Table of maximum zone-centre phonon frequency without LO shift, formation energy, static permittivity and Young's modulus for crystals that contain germanium

For 12 crystals that contain germanium, we report the maximum zone-centre phonon frequency without LO shift, formation energy, static permittivity and Young's modulus as obtained from calculations with PBEsol, run in VASP.

```
crystal,"max. phonon at Γ, no LO shift (cm⁻¹)",formation energy (eV/atom),static relative permittivity,Young's modulus (GPa)
Si2GeSnO8 (C2),1073,-2.1924,5.2,42.4
SiGeO4 (C222_1),1095,-2.2725,4.8,55.3
SiGeO4 (F-43m),1142,-2.2205,4.3,111.5
ZrGeO4 (I-4m2),717,-2.5470,13.2,148.8
Si9Ge (I-4),502,0.0024,13.7,149.4
ZrGeO4 (I4_1/a),764,-2.6907,18.7,243.0
Ge3N4 (I-43d),834,-0.1602,12.3,256.7
HfGeO4 (Cmmm),800,-2.6455,20.3,297.1
ZrSi4GeN8 (F-43m),1020,-0.9751,15.1,346.1
ZrSi2GeO8 (C2/m),849,-2.5947,30.7,348.4
Si2GeSnO8 (Cmmm),860,-2.2079,13.4,364.9
Si4GePbN8 (F-43m),972,-0.6145,14.5,393.5
```

The static permittivity ranges from 4.3 for SiGeO4 (F-43m) up to 30.7 for ZrSi2GeO8. Across the table, crystals with a higher Young's modulus tend to have a higher static permittivity as well, although the trend is not strict. An example that runs the other way is Si2GeSnO8 (Cmmm), whose Young's modulus of 364.9 GPa is higher than the 243.0 GPa of ZrGeO4 (I4_1/a), while its static permittivity, 13.4, is lower than the 18.7 found for ZrGeO4 (I4_1/a). In addition, the data set shows Si4GePbN8 with a higher Young's modulus than HfGeO4 (393.5 GPa and 297.1 GPa, respectively), and Si4GePbN8 still ends up with a lower static permittivity, 14.5 as opposed to 20.3. Splitting the table into the 4 crystals that contain zirconium and all others gives mean static permittivities of 19.4 and 11.1, respectively. Although the Young's modulus of ZrSi4GeN8 is close to that of ZrSi2GeO8, at 346.1 GPa compared with 348.4 GPa, the two crystals have clearly different static permittivities, 15.1 for ZrSi4GeN8 and 30.7 for ZrSi2GeO8.